## Point defects in crystals that contain silicon: maximum atomic spin moment and maximum gap near the Fermi level

Here we list 10 point defects in crystals that contain silicon together with their maximum atomic spin moment and maximum gap near the Fermi level. The values are results of AM05 calculations that we run in SIESTA. We take the structures from an earlier relaxation with r2SCAN.

| crystal | crystal structure | defect | max. spin moment of an atom (μB) | max. gap near the Fermi level (eV) |
|---|---|---|---|---|
| Hf2SiGeO8 | I-4 | In-doped, cell of 24 atoms | 0.092 | 3.9 |
| LuScSi2O7 | C2 | Lu interstitial, cell of 34 atoms | 0.227 | 3.6 |
| Si5GeN8 | I-4 | N vacancy (next to 1 Ge and 2 Si), cell of 27 atoms | 0.303 | 1.3 |
| MgZnSiO4 | Cm | B-doped, cell of 28 atoms | 0.318 | 2.6 |
| SnSiO4 | C222_1 | Sb-doped, cell of 24 atoms | 0.335 | 1.4 |
| SiC | wurtzite | H-doped, cell of 48 atoms | 0.416 | 1.5 |
| Mg3In2SiO8 | Cm | In vacancy (site 1 of 2), cell of 27 atoms | 0.632 | 2.3 |
| SiGeO4 | Cmmm | Ta-doped, cell of 24 atoms | 0.632 | 2.5 |
| YTaSi2O8 | I-4 | Si vacancy (site 1 of 2), cell of 23 atoms | 0.668 | 2.7 |
| Si2N2O | Cmc2_1 | Si vacancy, cell of 29 atoms | 0.873 | 4.7 |

Sorting by maximum gap near the Fermi level does not bring the maximum atomic spin moment values into any clear order. The table places the Si vacancy in Si2N2O at one end of the maximum gap near the Fermi level range, with 4.7 eV, and the N vacancy in Si5GeN8 at the other, with 1.3 eV.